## A table of band gap and electron affinity for films with (010) faces

Calculations with LDA in SIESTA supply the band gap and electron affinity of 9 films with (010) faces, which the following table sets side by side. The structures come from an earlier relaxation with r2SCAN.

| crystal | crystal structure | film | band gap (eV) | electron affinity (eV) |
|---|---|---|---|---|
| Si5Sn(010) | Imm2 | 17.8 Å, H-capped | 0.458 | 3.9 |
| Sc2GeTe3Se(010) | Imm2 | 5.8 Å | 0.501 | 4.4 |
| Na2CuF4(010) | P2_1/c | 4.6 Å | 0.874 | 4.8 |
| TlAgTe(010) | Pnma | 9.7 Å | 0.931 | 3.7 |
| CuAsS(010) | Pnma | 5.6 Å | 0.938 | 4.2 |
| Cd5HgS6(010) | Cm | 6.3 Å | 1.620 | 4.2 |
| Mg2Zn2CdTe5(010) | Imm2 | 6.7 Å | 1.930 | 3.6 |
| CaC2(010) | C2/c | 8.2 Å | 1.956 | 3.4 |
| ScAlN2(010) | Pna2_1 | 3.4 Å | 2.305 | 2.2 |

The table shows an opposing tendency: a larger band gap usually goes with a smaller electron affinity. Compare Na2CuF4(010) with Si5Sn(010). The band gap is larger for Na2CuF4(010), 0.874 eV against 0.458 eV, and still the electron affinity of Na2CuF4(010) is larger: 4.8 eV against 3.9 eV. No crystal here has a band gap above that of ScAlN2(010), 2.305 eV, and none falls below that of Si5Sn(010), 0.458 eV.